Computed surface energy, work function and mean nearest-neighbour distance for films with (110) faces

What the table holds is the surface energy, work function and mean nearest-neighbour distance of 16 films with (110) faces, and every value comes from a PBE calculation run in SIESTA.

```
crystal       crystal structure    film  surface energy (J/m²)  work function (eV)  mean nearest-neighbour distance (Å)
IrRu(110)                P4/mmm   5.7 Å                  3.367                 4.8                                2.650
AlCo(110)             CsCl type  10.0 Å                  2.279                 4.7                                2.447
NiCu(110)                P4/mmm  10.5 Å                  2.167                 4.7                                2.472
AlPd(110)             CsCl type   6.5 Å                  1.300                 4.5                                2.617
Ir(110)                     fcc   4.1 Å                  3.253                 4.5                                2.569
NiRu(110)                P4/mmm  16.5 Å                  2.719                 4.5                                2.557
AlFe(110)             CsCl type   6.0 Å                  2.090                 4.5                                2.487
HgRu2Si(110)             P4/mmm   6.2 Å                  1.724                 4.3                                2.575
Ta(110)                     bcc  20.9 Å                  2.580                 4.3                                2.838
AlCu(110)                P4/mmm   8.2 Å                  1.280                 4.3                                2.605
Cu(110)                     fcc   5.1 Å                  1.954                 4.2                                2.511
TiRu(110)             CsCl type   4.4 Å                  2.511                 4.0                                2.535
MgAu(110)             CsCl type  11.5 Å                  1.004                 3.7                                2.836
In(110)                     bcc  16.2 Å                  0.354                 3.7                                3.288
Li2AlAg(110)              F-43m   8.8 Å                  0.943                 3.6                                2.670
MgRh(110)             CsCl type   4.4 Å                  1.562                 3.4                                2.665
```

Of all the crystals here, IrRu(110) gives the highest surface energy, 3.367 J/m², and In(110) the lowest surface energy, 0.354 J/m². As a rough rule in this table, a higher surface energy goes along with a larger work function, with some exceptions.

Take TiRu(110) and AlPd(110), though. The surface energy of TiRu(110) is higher, 2.511 J/m² to 1.300 J/m², but its work function, at 4.0 eV, is smaller than the 4.5 eV of AlPd(110). On average, the 4 crystals that contain ruthenium come to a surface energy of 2.580 J/m², while the remaining crystals average 1.730 J/m².